Hafnium-doped crystals that contain oxygen: change in volume per atom and distance to the site's neighbours

The following table contains calculated change in volume per atom and distance to the site's neighbours for 9 hafnium-doped crystals that contain oxygen. The calculations used PBEsol as implemented in VASP.

```json
[
  {"crystal": "TaNbO5", "crystal structure": "Pmc2_1", "defect": "Hf-doped, cell of 28 atoms", "change in volume (%)": 5.095, "mean distance to neighbours (Å)": 2.0049},
  {"crystal": "WO3", "crystal structure": "P4/ncc", "defect": "Hf-doped, cell of 32 atoms", "change in volume (%)": 2.147, "mean distance to neighbours (Å)": 2.0302},
  {"crystal": "Si3Bi2O9", "crystal structure": "P6_3/m", "defect": "Hf-doped, cell of 28 atoms", "change in volume (%)": 0.037, "mean distance to neighbours (Å)": 2.0471},
  {"crystal": "ZrO2", "crystal structure": "P4_2/nmc", "defect": "Hf-doped, cell of 24 atoms", "change in volume (%)": -0.348, "mean distance to neighbours (Å)": 2.0568},
  {"crystal": "Zr4H7O", "crystal structure": "P-43m", "defect": "Hf-doped, cell of 24 atoms", "change in volume (%)": -0.634, "mean distance to neighbours (Å)": 2.0597},
  {"crystal": "Na2TaNbO6", "crystal structure": "R3", "defect": "Hf-doped, cell of 40 atoms", "change in volume (%)": 0.847, "mean distance to neighbours (Å)": 2.0673},
  {"crystal": "Y2Ge2O7", "crystal structure": "C2/m", "defect": "Hf-doped, cell of 33 atoms", "change in volume (%)": -2.093, "mean distance to neighbours (Å)": 2.0769},
  {"crystal": "Sc2AlGaO6", "crystal structure": "R3", "defect": "Hf-doped, cell of 40 atoms", "change in volume (%)": 0.820, "mean distance to neighbours (Å)": 2.0861},
  {"crystal": "Ce2YO3", "crystal structure": "P-3m1", "defect": "Hf-doped, cell of 24 atoms", "change in volume (%)": -1.616, "mean distance to neighbours (Å)": 2.1984}
]
```

The change in volume per atom is largest for Hf-doped TaNbO5, at 5.095 %, and smallest for Hf-doped Y2Ge2O7, at -2.093 %. In general, the change in volume per atom is smaller where the distance to the site's neighbours is larger. Contrary to this tendency, the change in volume per atom of Hf-doped Sc2AlGaO6 (0.820 %) is larger than that of Hf-doped Zr4H7O (-0.634 %), even though the distance to the site's neighbours of Hf-doped Sc2AlGaO6 (2.0861 Å) is larger than that of Hf-doped Zr4H7O (2.0597 Å).